### Calculated maximum zone-centre phonon frequency without LO shift and volume per atom of crystals of space group R-3m

For this part of the work we calculated the maximum zone-centre phonon frequency without LO shift and volume per atom of 11 crystals of space group R-3m, using SevenNet-0 as implemented in SevenNet, and the results are collected in the table below.

```
crystal,"max. phonon at Γ, no LO shift (cm⁻¹)",volume per atom (Å³)
In2TeN,121,21.4
Ba4CdHgSn2,62,38.4
LiAlF4,709,9.5
Mg3ZnSi2O8,804,9.8
CaZrN2,565,13.5
Au2O3F,521,15.5
Pd3GeSn2,212,18.7
LiAuCl2,264,19.6
Ca3Ta2O8,887,15.1
AlCo,363,12.8
Al2Mo5,281,15.6
```

As the volume per atom becomes larger, the maximum zone-centre phonon frequency without LO shift generally becomes lower, though a few crystals may depart from this pattern. This tendency does not hold everywhere. Ca3Ta2O8 has a larger volume per atom than LiAlF4 (15.1 Å³ against 9.5 Å³), yet its maximum zone-centre phonon frequency without LO shift of 887 cm⁻¹ is higher than the 709 cm⁻¹ of LiAlF4. Taking the mean maximum zone-centre phonon frequency without LO shift separately, we obtain 737 cm⁻¹ for the 3 crystals that contain oxygen and 322 cm⁻¹ for all others. The highest maximum zone-centre phonon frequency without LO shift in the table belongs to Ca3Ta2O8 (887 cm⁻¹), and the lowest to Ba4CdHgSn2 (62 cm⁻¹).